# The surface energy and mean nearest-neighbour distance of films that contain arsenic

For 10 films that contain arsenic, the surface energy and mean nearest-neighbour distance come from calculations with PET-OMat-S+D3(BJ) in UPET. The table collects them.

```
crystal           crystal structure    film  surface energy (J/m²)  mean nearest-neighbour distance (Å)
Al2BAs3(010)                   Imm2  11.4 Å                    1.2                                2.226
Ga2BAs3(11-20)                 P3m1   7.7 Å                    0.7                                2.248
FeAs2(010)                     Pnnm   8.8 Å                    1.7                                2.319
Ga3As2P(010)                   Imm2  18.0 Å                    0.8                                2.393
Al4As3P(010)                     Cm   6.0 Å                    0.9                                2.396
Al3InAs4(010)                    Cm  10.2 Å                    0.9                                2.466
GaInAs2(11-20)                  R3m   6.2 Å                    0.7                                2.511
Ga2In3As5(11-20)                R3m   8.4 Å                    0.7                                2.531
Nb2AsP(010)                      Pc   4.8 Å                    2.3                                2.536
LaAsTe(010)                    Pnma   6.2 Å                    1.2                                2.914
```

Here the surface energy and the mean nearest-neighbour distance seem unrelated. Neither tracks the other in a clear way. Of the crystals in the table, 4 contain gallium. They average 0.7 J/m² in surface energy. The remaining crystals average 1.4 J/m².